A survey of product of resistivity and mean free path, maximum zone-centre phonon frequency without LO shift and minimum optical phonon frequency in crystals of three elements

For 6 crystals of three elements we collect here the product of resistivity and mean free path, maximum zone-centre phonon frequency without LO shift and minimum optical phonon frequency, obtained from calculations with PBE+D3(BJ) in VASP. It should be kept in mind that the mean atomic mass follows from the formula alone and is not a computed result.

| crystal | mean atomic mass (u) | resistivity × mean free path (×10⁻¹⁶ Ω m²) | max. phonon at Γ, no LO shift (cm⁻¹) | min. optical phonon at Γ (cm⁻¹) |
|---|---|---|---|---|
| PtTeSe (P3m1) | 133.88 | 19.76 | 188 | 122.87 |
| HfTaSe4 (P2/m) | 112.55 | 22.17 | 245 | 77.88 |
| ZrPtSe4 (P-3m1) | 100.36 | 67.41 | 259 | 34.19 |
| MoSnSe4 (P-6m2) | 88.42 | 45.97 | 315 | 25.97 |
| TaSnSe4 (P-3m1) | 102.59 | 27.46 | 270 | 24.29 |
| TaSnSe4 (P-6m2) | 102.59 | 26.37 | 233 | 23.35 |

The product of resistivity and mean free path is largest for ZrPtSe4 (67.41 ×10⁻¹⁶ Ω m²) and smallest for PtTeSe (19.76 ×10⁻¹⁶ Ω m²). As a rule, crystals with a larger product of resistivity and mean free path tend to have a lower mean atomic mass, though the tendency is not strict. One exception is ZrPtSe4: its product of resistivity and mean free path of 67.41 ×10⁻¹⁶ Ω m² is larger than that of MoSnSe4 (45.97 ×10⁻¹⁶ Ω m²), but its mean atomic mass, 100.36 u, is higher than the 88.42 u of MoSnSe4. The 3 crystals that contain tantalum have a mean product of resistivity and mean free path of 25.33 ×10⁻¹⁶ Ω m², the others one of 44.38 ×10⁻¹⁶ Ω m².